## Change in volume per atom, distance to the site's neighbours and density of states near the Fermi level for point defects in crystals that contain tantalum: calculated values

The table below gives the change in volume per atom, distance to the site's neighbours and density of states near the Fermi level of 10 point defects in crystals that contain tantalum, as calculated with rVV10 in the unnamed code.

```
crystal,crystal structure,defect,change in volume (%),mean distance to neighbours (Å),DOS within 0.4 eV of the Fermi level (states/eV per atom)
TaMnTe2Se2,P-6m2,"Pb-doped, cell of 24 atoms",4.749,3.038,0.648
Ta2W2Te3Se2S3,P3m1,25% Bi,2.938,3.142,0.475
TaWMoS6,P3m1,"Te-doped, cell of 36 atoms",2.283,2.751,0.261
Hf3TaTeSe7,P3m1,"Sb-doped, cell of 48 atoms",2.092,2.811,0.213
Ta2W2TeS7,P3m1,"Bi-doped, cell of 36 atoms",0.956,3.170,0.358
TaNbPdSe6,Cm,"Sb-doped, cell of 45 atoms",0.393,2.945,0.279
TaS2,R-3m,"Nb-doped, cell of 24 atoms",0.031,2.510,0.487
TaW3Te4Se4,P3m1,"Sb-doped, cell of 36 atoms",-0.306,2.804,0.428
TaWMo2S8,Pmm2,"Cl-doped, cell of 24 atoms",-0.958,2.531,0.347
TaSe2,R3m,25% P,-3.198,2.478,0.441
```

Where the distance to the site's neighbours is larger, the change in volume per atom is mostly larger too. This does not hold for Sb-doped TaNbPdSe6 and Te-doped TaWMoS6. The distance to the site's neighbours of Sb-doped TaNbPdSe6 is larger (2.945 Å against 2.751 Å), but its change in volume per atom is smaller, at 0.393 % against 2.283 %. Bi-doped Ta2W2TeS7 and Pb-doped TaMnTe2Se2 also depart from the tendency. Of the two, the larger distance to the site's neighbours belongs to Bi-doped Ta2W2TeS7 (3.170 Å versus 3.038 Å), whereas the change in volume per atom of Bi-doped Ta2W2TeS7, 0.956 %, is smaller than the 4.749 % of Pb-doped TaMnTe2Se2. Of all crystals listed, Bi-doped Ta2W2TeS7 has the largest distance to the site's neighbours, at 3.170 Å, and TaSe2 with 25% P the smallest, at 2.478 Å.